We calculated the volume per atom, density and net spin moment per atom of 10 crystals that contain magnesium with r2SCAN in the unnamed plane-wave code. The results are collected in the table below.

| crystal | structure | volume per atom (Å³) | density (g/cm³) | net moment per atom (μB) |
|---|---|---|---|---|
| CaNdMg4 | F-43m | 28.159 | 2.8 | 0.716 |
| Mg2VO3 | C2/m | 9.478 | 4.3 | 0.000 |
| MgFeF4 | Cmmm | 11.501 | 3.8 | 0.667 |
| Mg4CuO5 | I4/m | 9.301 | 4.3 | 0.100 |
| Mg4NiO5 | C2/m | 9.230 | 4.2 | 0.200 |
| MgCoHg2O4 | Cm | 14.149 | 8.0 | 0.000 |
| MgCd3Cu2O6 | P31m | 13.839 | 5.8 | 0.167 |
| Li2MgMn3O8 | R-3m | 9.758 | 4.0 | 0.643 |
| Sr2MgReS6 | I4/m | 21.684 | 4.4 | 0.104 |
| MgCuO2 | P-6m2 | 10.823 | 4.6 | 0.128 |

In general, the net spin moment per atom is smaller where the density is higher, although there are exceptions. Compare MgCd3Cu2O6 and Mg2VO3. MgCd3Cu2O6 has the higher density, 5.8 g/cm³ against 4.3 g/cm³. Its net spin moment per atom, however, is larger: 0.167 μB against 0.000 μB. Likewise, MgCuO2 does not follow the tendency when set against Mg4CuO5. With 4.6 g/cm³, MgCuO2 has the higher density, while Mg4CuO5 has 4.3 g/cm³. The net spin moment per atom of MgCuO2, however, is larger: 0.128 μB, where Mg4CuO5 has 0.100 μB. For the 7 crystals that contain oxygen, the mean net spin moment per atom is 0.177 μB, compared with 0.496 μB for the others.